**Computed formation energy, volume per atom and density for crystals of space group P3m1 that contain sulfur**

For 10 crystals of space group P3m1 that contain sulfur, the table gives the formation energy, volume per atom and density as obtained from MACE-MPA-0 calculations carried out with MACE 0.3.16. The mean atomic mass in the table is not a result of the calculations but follows directly from the chemical formula.

```
crystal     mean atomic mass (u)  formation energy (eV/atom)  volume per atom (Å³)  density (g/cm³)
Mg3Zn5SeS7                 43.95                     -1.0173                 21.78             3.35
Cd8SeS7                    75.17                     -0.6440                 26.78             4.66
CdHgS2                     94.28                     -0.3911                 26.72             5.86
Cu6Te2Se3S                 75.45                     -0.0989                 21.28             5.89
Tl9SbAs2S9                114.26                     -0.3258                 29.24             6.49
Zn5PbSe3S3                 72.27                     -0.6657                 24.17             4.96
Cd5HgTe3S3                103.47                     -0.4483                 31.64             5.43
Zn8SeS7                    51.65                     -0.7976                 20.66             4.15
ScCuS2                     43.16                     -1.2880                 18.38             3.90
NaCu4SO3                   39.69                     -0.5298                 12.71             5.19
```

Of the crystals listed, Cd5HgTe3S3 has the largest volume per atom, 31.64 Å³, and NaCu4SO3 the smallest, 12.71 Å³. As a rule, though not always, a crystal with a larger volume per atom also has a higher mean atomic mass. Zn5PbSe3S3 and Cu6Te2Se3S show that the rule can fail. The volume per atom is larger for Zn5PbSe3S3 (24.17 Å³) than for Cu6Te2Se3S (21.28 Å³), whereas the mean atomic mass is lower for Zn5PbSe3S3 (72.27 u) than for Cu6Te2Se3S (75.45 u). The 3 crystals that contain copper have a mean volume per atom of 17.46 Å³, compared with 25.86 Å³ for the rest.